The table below gives the maximum shift of a host atom, outward shift of the neighbours and density of states near the Fermi level for 9 point defects in crystals that contain aluminium. All values were obtained from PBE calculations carried out in VASP 6.6.1.

| crystal | crystal structure | defect | max. shift of a host atom (Å) | mean outward shift of neighbours (Å) | DOS within 0.4 eV of the Fermi level (states/eV per atom) |
|---|---|---|---|---|---|
| Al4NiRhRu2 | R-3m | Rh-on-Ru antisite, cell of 32 atoms | 0.027 | 0.005 | 0.230 |
| TaNbAl6 | C2/m | Nb-on-Al antisite (next to 8 Al, 1 Nb and 3 Ta), cell of 24 atoms | 0.052 | -0.003 | 0.327 |
| Al3CuPt | P3m1 | Cu-on-Pt antisite, cell of 30 atoms | 0.047 | -0.022 | 0.232 |
| TaAl3 | I4/mmm | Al vacancy (site 1 of 2), cell of 35 atoms | 0.065 | -0.030 | 0.283 |
| ZnAl6 | R-3m | Al vacancy (site 2 of 3), cell of 27 atoms | 0.075 | -0.034 | 0.403 |
| Al3Pt2 | P-3m1 | Al vacancy (6-fold site), cell of 29 atoms | 0.040 | -0.034 | 0.232 |
| AlGaAsN | P3m1 | As-on-Al antisite (1-fold site), cell of 32 atoms | 0.257 | -0.048 | 0.106 |
| MgAl2 | Cmcm | Mg vacancy, cell of 35 atoms | 0.199 | -0.064 | 0.436 |
| Al5In | C2/m | In vacancy, cell of 35 atoms | 0.176 | -0.143 | 0.426 |

A larger maximum shift of a host atom is, for most of the crystals, accompanied by a smaller outward shift of the neighbours. Comparing the Nb-on-Al antisite in TaNbAl6 and the Al vacancy in Al3Pt2 shows a deviation from this behaviour, since the Nb-on-Al antisite in TaNbAl6 combines a larger maximum shift of a host atom (0.052 Å against 0.040 Å) with an outward shift of the neighbours that is larger (-0.003 Å against -0.034 Å). Among the crystals considered, the Rh-on-Ru antisite in Al4NiRhRu2 has the largest outward shift of the neighbours (0.005 Å), whereas the In vacancy in Al5In has the smallest outward shift of the neighbours (-0.143 Å).